The table lists the maximum atomic spin moment and gap between filled and empty levels of 6 phosphorus-doped crystals that contain oxygen, calculated with r2SCAN in VASP. We take the crystal structures from an earlier relaxation with PBE.

```
crystal     crystal structure                     defect  max. spin moment of an atom (μB)  gap between filled and empty levels (eV)
Li8S3O                  Pm-3m  P-doped, cell of 48 atoms                              0.30                                       0.0
Sr3Ti2SnO9             P4/mmm  P-doped, cell of 30 atoms                              0.33                                       0.0
ZrTiPb2O6                Pmm2  P-doped, cell of 30 atoms                              0.31                                       0.3
TeO2                 P4_32_12  P-doped, cell of 24 atoms                              0.34                                       0.4
Ba2ZrHfO6              P4/mmm  P-doped, cell of 30 atoms                              0.34                                       0.6
TaNbO5                   P2/m  P-doped, cell of 28 atoms                              0.37                                       0.7
```

In most pairs of crystals, the one with the larger gap between filled and empty levels also has the larger maximum atomic spin moment. P-doped ZrTiPb2O6 breaks the pattern relative to P-doped Sr3Ti2SnO9. Its gap between filled and empty levels is larger (0.3 eV against 0.0 eV), and still its maximum atomic spin moment is smaller (0.31 μB against 0.33 μB). Of all entries, P-doped TaNbO5 reaches the largest maximum atomic spin moment (0.37 μB), while P-doped Li8S3O stays at the smallest (0.30 μB).